Values of distance to the site's neighbours and substitution energy obtained for point defects in crystals that contain indium

The following table contains the distance to the site's neighbours and substitution energy of 14 point defects in crystals that contain indium. These values were obtained by calculation with PBEsol, run in Quantum ESPRESSO.

```
crystal      crystal structure                      defect  mean distance to neighbours (Å)  substitution energy (eV)
InAlN2                    P3m1  Sn-doped, cell of 36 atoms                           2.0797                      0.84
YScInN3                     Cm   C-doped, cell of 24 atoms                           2.3479                      3.79
In2SiGeO7                   Cm   F-doped, cell of 33 atoms                           1.9870                      0.54
InSb               zinc blende  Cd-doped, cell of 32 atoms                           2.7829                      0.37
GaInPt            half-Heusler  Ni-doped, cell of 24 atoms                           2.5601                      0.87
In2CdO4                 spinel   F-doped, cell of 28 atoms                           2.3618                     -0.53
AlIn2Sb2As                P3m1  Se-doped, cell of 24 atoms                           2.6948                     -0.49
Al3Ga2In3N8               P3m1  Cd-doped, cell of 48 atoms                           2.2052                      3.16
Nb3In                    Pm-3n  Hg-doped, cell of 32 atoms                           2.9373                      0.29
AlGaIn2O6                P-6m2  Cd-doped, cell of 30 atoms                           2.2607                      3.10
GaIn3O6                     R3  Sn-doped, cell of 40 atoms                           2.1213                      0.52
Sc2AlInN4                 Pmm2  Ga-doped, cell of 32 atoms                           2.2241                      1.91
AlGa2InO6                   R3  Pb-doped, cell of 40 atoms                           2.3136                      2.70
InF3                      R-3c  Ga-doped, cell of 32 atoms                           1.9159                     -0.30
```

The substitution energy ranged from -0.53 eV for F-doped In2CdO4 to 3.79 eV for C-doped YScInN3. Within this table, the substitution energy showed no consistent dependence on the distance to the site's neighbours.

The substitution energy of C-doped YScInN3 was 3.79 eV and that of F-doped In2CdO4 was -0.53 eV, a clear difference, while their distance to the site's neighbours was nearly equal at 2.3479 Å and 2.3618 Å. The 4 crystals that contain nitrogen had a mean substitution energy of 2.42 eV, compared with 0.71 eV for the others. The defects carried no charge, and their energies were taken relative to the pure elements with which atoms were exchanged.